Numerical results for crystals of space group I-4 that contain selenium: volume per atom and lattice parameter c

For 9 crystals of space group I-4 that contain selenium, the volume per atom and lattice parameter c were calculated with r2SCAN+D3(BJ), using the unnamed code, and are listed below. The mean atomic mass requires no calculation. It is fixed by the formula.

```
crystal     volume per atom (Å³)  c (Å)  mean atomic mass (u)
BeCu2GeSe4                  19.9  10.63                 65.58
LiGa2AgSe4                  23.6  10.83                 71.27
GaAg2BSe4                   21.6  10.07                 76.52
Ga2CuAgSe4                  22.9  11.08                 78.34
Cu2ZnSnSe4                  22.7  11.32                 78.38
MgZnCd2Se4                  26.1  11.83                 78.80
LiIn2AgSe4                  26.7  11.71                 82.54
InAgGeSe4                   26.0  10.90                 87.31
GaInAg2Se4                  26.0  11.38                 89.52
```

MgZnCd2Se4 shows the largest lattice parameter c in the table, 11.83 Å. The smallest lattice parameter c, 10.07 Å, belongs to GaAg2BSe4. Ordering the crystals by lattice parameter c shows that the volume per atom is generally larger where the lattice parameter c is larger. Cu2ZnSnSe4 and LiGa2AgSe4 depart from this tendency. The lattice parameter c of Cu2ZnSnSe4 is larger (11.32 Å against 10.83 Å), but its volume per atom is smaller (22.7 Å³ against 23.6 Å³).